**Crystals of space group R3 that contain oxygen: computed Poisson's ratio, elastic constant C13 and maximum zone-centre phonon frequency without LO shift**

I calculated the Poisson's ratio, elastic constant C13 and maximum zone-centre phonon frequency without LO shift of 17 crystals of space group R3 that contain oxygen with r2SCAN in the unnamed plane-wave code. The results are in the table.

\begin{tabular}{lrrr}
\hline
crystal & Poisson's ratio & C13 (GPa) & max. phonon at Γ, no LO shift (cm⁻¹) \\
\hline
La4Y2O9 & 0.3657 & 86.0 & 546.97 \\
GaIn2BiO6 & 0.3450 & 120.0 & 606.25 \\
ScGaIn2O6 & 0.3124 & 118.9 & 650.91 \\
LuSc2AlO6 & 0.2998 & 121.1 & 661.81 \\
MgHf2ZnO6 & 0.3252 & 91.7 & 671.56 \\
MgSc2HfO6 & 0.2907 & 103.7 & 676.49 \\
LuScAlBiO6 & 0.3035 & 100.4 & 680.04 \\
Sc2AlGaO6 & 0.2925 & 109.5 & 687.56 \\
LaSc2AlO6 & 0.3140 & 103.7 & 694.07 \\
LuAlGa2O6 & 0.3019 & 109.7 & 705.50 \\
Mg2SiSnO6 & 0.2555 & 76.9 & 714.27 \\
Lu2AlGaO6 & 0.2692 & 85.7 & 716.58 \\
MgHfAl2O6 & 0.2635 & 96.4 & 720.43 \\
Al3InO6 & 0.2677 & 113.8 & 726.42 \\
ScAl3O6 & 0.2646 & 116.5 & 732.29 \\
LuAl3O6 & 0.2704 & 103.3 & 751.89 \\
Li2TaNbO6 & 0.2384 & 76.4 & 902.52 \\
\hline
\end{tabular}

On the whole, the Poisson's ratio is lower where the maximum zone-centre phonon frequency without LO shift is higher. LuAl3O6 and Mg2SiSnO6 go against this. The maximum zone-centre phonon frequency without LO shift of LuAl3O6 is higher (751.89 cm⁻¹ against 714.27 cm⁻¹), but its Poisson's ratio is higher (0.2704 against 0.2555). The Poisson's ratio is highest for La4Y2O9 (0.3657) and lowest for Li2TaNbO6 (0.2384).